### Mean nearest-neighbour distance and surface energy of films with (100) faces that contain phosphorus

This entry covers 8 films with (100) faces that contain phosphorus. Their mean nearest-neighbour distance and surface energy come from PBEsol calculations run in the unnamed code.

| crystal | crystal structure | film | mean nearest-neighbour distance (Å) | surface energy (J/m²) |
|---|---|---|---|---|
| In3SbAsP(100) | Imm2 | 6.5 Å | 2.63 | 0.56 |
| In5Sb2P3(100) | I-4m2 | 6.5 Å | 2.60 | 0.58 |
| Ga5SbAs2P2(100) | Imm2 | 6.0 Å | 2.42 | 0.74 |
| Zr4P4C(100) | I4/mmm | 6.9 Å | 2.40 | 0.94 |
| CaZnNiP2(100) | I-4m2 | 7.7 Å | 2.39 | 0.96 |
| ZnBeGeSnP4(100) | I-4 | 5.4 Å | 2.25 | 0.96 |
| MgNi2P(100) | Pnma | 16.0 Å | 2.31 | 1.64 |
| YRu2P2(100) | I4/mmm | 4.0 Å | 2.39 | 2.16 |

The highest surface energy belongs to YRu2P2(100), and the lowest to In3SbAsP(100). In general, where the mean nearest-neighbour distance is larger, the surface energy is lower, with some exceptions. YRu2P2(100) and ZnBeGeSnP4(100) go against this: YRu2P2(100) has a mean nearest-neighbour distance of 2.39 Å and ZnBeGeSnP4(100) one of 2.25 Å, but the surface energy is 2.16 J/m² for YRu2P2(100) and 0.96 J/m² for ZnBeGeSnP4(100), so that of YRu2P2(100) is higher. Averaged over the 3 crystals that contain antimony, the surface energy is 0.63 J/m². For the rest it is 1.33 J/m².